Calculations with VASP at the r2SCAN level furnish the maximum zone-centre phonon frequency without LO shift, mean nearest-neighbour distance and minimum optical phonon frequency of the 9 crystals of space group Cmcm collected in the following table. The column giving the mean atomic mass is derived from the formula, not from the calculations.

| crystal | max. phonon at Γ, no LO shift (cm⁻¹) | mean atomic mass (u) | mean nearest-neighbour distance (Å) | min. optical phonon at Γ (cm⁻¹) |
|---|---|---|---|---|
| WO3 | 1008 | 58.0 | 1.800 | 71.44 |
| TiSi | 461 | 38.0 | 2.465 | 193.93 |
| MoB | 698 | 53.4 | 2.083 | 200.97 |
| CrB | 844 | 31.4 | 1.959 | 285.00 |
| VGaO4 | 971 | 30.8 | 1.752 | 156.38 |
| MgSO4 | 1244 | 20.1 | 1.558 | 156.95 |
| CaSO4 | 1125 | 22.7 | 1.621 | 61.13 |
| BaAsF | 244 | 77.1 | 2.598 | 79.81 |
| CaTeO4 | 852 | 38.6 | 1.903 | 36.64 |

- The extremes of mean nearest-neighbour distance are found in BaAsF (2.598 Å) and MgSO4 (1.558 Å).
- The maximum zone-centre phonon frequency without LO shift and the mean nearest-neighbour distance broadly move in opposite directions: where the one is higher, the other is usually smaller.
- The tendency does not hold for WO3 and VGaO4. Although the maximum zone-centre phonon frequency without LO shift of WO3 is higher (1008 cm⁻¹ as against 971 cm⁻¹), its mean nearest-neighbour distance of 1.800 Å is larger than the 1.752 Å of VGaO4.